The table lists the longitudinal speed of sound, bulk modulus and volume per atom of 19 crystals of space group Imm2 that contain phosphorus, calculated with PET-OMat-S in UPET 0.3.1.

\begin{tabular}{lrrr}
\hline
crystal & longitudinal speed of sound (km/s) & bulk modulus (GPa) & volume per atom (Å³) \\
\hline
GaIn2Sb2P & 3.9 & 45 & 30.66 \\
AlIn4As4P & 4.3 & 53 & 27.59 \\
Ga3Sb2P & 4.4 & 51 & 26.66 \\
AlIn2As2P & 4.6 & 57 & 26.28 \\
Ga2InAs2P & 4.7 & 60 & 24.60 \\
TaVAsP & 5.6 & 162 & 15.67 \\
Al3SbAsP & 5.7 & 64 & 24.64 \\
Al2GaSbP2 & 5.7 & 66 & 23.65 \\
TaNbAsP & 5.8 & 181 & 16.86 \\
AlGa4AsP4 & 5.9 & 73 & 21.40 \\
Al3As2P & 6.3 & 72 & 22.60 \\
TaNbP2 & 6.3 & 197 & 16.05 \\
Nb3AsP2 & 6.7 & 174 & 16.73 \\
NbVP2 & 7.3 & 166 & 14.78 \\
B3SbAsP & 7.3 & 122 & 14.57 \\
Al2GaP2N & 7.4 & 100 & 17.14 \\
Al5AsP3N & 7.4 & 90 & 18.73 \\
TiSnP2N6 & 8.3 & 165 & 13.58 \\
B7As2P3N2 & 9.2 & 170 & 10.59 \\
\hline
\end{tabular}

GaIn2Sb2P shows the largest volume per atom, 30.66 Å³. At the other end, B7As2P3N2 has the smallest volume per atom, 10.59 Å³. In most cases, the crystals with the larger volume per atom have the lower bulk modulus. TaNbAsP and B3SbAsP run against this tendency. TaNbAsP has the larger volume per atom of the two (16.86 Å³ against 14.57 Å³), yet its bulk modulus is higher (181 GPa against 122 GPa). TaNbAsP and Al2GaP2N match closely in volume per atom (16.86 Å³, 17.14 Å³) but not in bulk modulus (181 GPa, 100 GPa).